### Crystals of three elements: formation energy and minimum direct gap

This table covers 8 crystals of three elements. It gives their formation energy and minimum direct gap, calculated with PBEsol. The program was GPAW 26.7.0. Mean atomic mass comes from the chemical formula alone, not from the calculations.

| crystal | formation energy (eV/atom) | mean atomic mass (u) | minimum direct gap (eV) |
|---|---|---|---|
| NaReO4 (I4_1/amd) | -1.820 | 45.5 | 4.16 |
| Pt8SeS7 (P1) | -0.420 | 116.5 | 0.28 |
| CsSbO2 (C2/c) | -1.553 | 71.7 | 2.39 |
| Ba3SbP (Pmm2) | -0.806 | 112.9 | 0.25 |
| Ba2PdH6 (Cmce) | -0.528 | 43.0 | 1.39 |
| KPO3 (R3m) | -2.005 | 23.6 | 3.29 |
| Cd3Se2S (Imm2) | -0.587 | 87.9 | 0.61 |
| TiGeO4 (I4_1/a) | -2.320 | 30.7 | 2.68 |

In most cases a higher mean atomic mass goes with a smaller minimum direct gap. This is a tendency, not a law. Not every pair fits. For NaReO4 the mean atomic mass is 45.5 u and the minimum direct gap is 4.16 eV. For TiGeO4 they are 30.7 u and 2.68 eV. The minimum direct gap of NaReO4 is larger, although its mean atomic mass is higher.

Crystals that contain oxygen: 4 entries, mean minimum direct gap 3.13 eV. All others: mean minimum direct gap 0.63 eV. The minimum direct gap ranges from 0.25 eV for Ba3SbP to 4.16 eV for NaReO4.